# Calculated band gap, formation energy and effective hole mass of crystals of space group C2

All values in the table were calculated with r2SCAN in VASP and give the band gap, formation energy and effective hole mass of 12 crystals of space group C2.

| crystal | band gap (eV) | formation energy (eV/atom) | hole mass (mₑ) |
|---|---|---|---|
| Si2GeCO8 | 5.45 | -2.1580 | 2.6 |
| LuYSi2O7 | 5.36 | -3.5387 | 2.5 |
| Cs3RbGa4S8 | 3.71 | -1.2446 | 2.1 |
| Lu3Y3Ta2O14 | 3.91 | -3.7332 | 1.8 |
| Lu2Y2S5O | 2.73 | -2.5505 | 1.1 |
| Cd2AsP3 | 0.91 | -0.1580 | 0.6 |
| Mg2Ag4GeSnSe8 | 0.84 | -0.5692 | 0.4 |
| ZnIn4CdSe8 | 1.43 | -0.7396 | 0.3 |
| Zn3Si2GeP6 | 0.89 | -0.3225 | 0.3 |
| In2Ag2Te3S | 0.57 | -0.4118 | 0.2 |
| Cd2Ge2AsP3 | 0.93 | -0.1565 | 0.2 |
| Mg2Ge2Sb3As | 0.71 | -0.1821 | 0.1 |

Where the effective hole mass is larger, the formation energy is mostly lower. Against this tendency, Si2GeCO8 has a larger effective hole mass than Lu3Y3Ta2O14 (2.6 mₑ and 1.8 mₑ) and still a higher formation energy (-2.1580 eV/atom and -3.7332 eV/atom). Cd2AsP3 is a further exception: its effective hole mass is larger than that of In2Ag2Te3S (0.6 mₑ vs. 0.2 mₑ), yet its formation energy is higher than that of In2Ag2Te3S (-0.1580 eV/atom vs. -0.4118 eV/atom).